### Crystals of space group C2/c and their calculated minimum optical phonon frequency, minimum direct gap and maximum zone-centre phonon frequency without LO shift

Calculated values of the minimum optical phonon frequency, minimum direct gap and maximum zone-centre phonon frequency without LO shift are reported here for 11 crystals of space group C2/c. All calculations used PBEsol as implemented in the unnamed code.

```
crystal   min. optical phonon at Γ (cm⁻¹)  minimum direct gap (eV)  max. phonon at Γ, no LO shift (cm⁻¹)
Pb3TeSe2                             25.1                    0.320                                130.50
BaTiS4                               51.3                    1.413                                501.37
LaTaO4                              101.1                    4.157                                784.43
TaAlO4                              112.3                    3.368                                800.91
SbO2                                 82.5                    2.354                                756.40
NaMgAlS3                           −166.2                    2.027                                540.00
Ca2VN3                               78.9                    1.829                                932.73
AsO2                                 83.0                    2.180                                777.54
LuTaO4                              102.4                    4.113                                808.23
BiO2                                 51.5                    1.315                                633.28
VAg3O4                               40.9                    1.111                                808.28
```

- The largest minimum direct gap in the table belongs to LaTaO4 (4.157 eV). The smallest belongs to Pb3TeSe2 (0.320 eV).
- Minimum optical phonon frequency and minimum direct gap broadly go together in this set, with a higher minimum optical phonon frequency usually matched by a larger minimum direct gap.
- The tendency does not hold for BiO2 compared with NaMgAlS3. Although the minimum optical phonon frequency of BiO2 is higher, 51.5 cm⁻¹ as opposed to −166.2 cm⁻¹, its minimum direct gap of 1.315 eV is smaller than the 2.027 eV of NaMgAlS3.
- Averaged over the 3 crystals that contain tantalum, the minimum direct gap is 3.879 eV. For the remaining crystals the mean is 1.569 eV.

Imaginary phonon frequencies appear in the table as negative values. When one occurs, the structure cannot be regarded as stable in this form.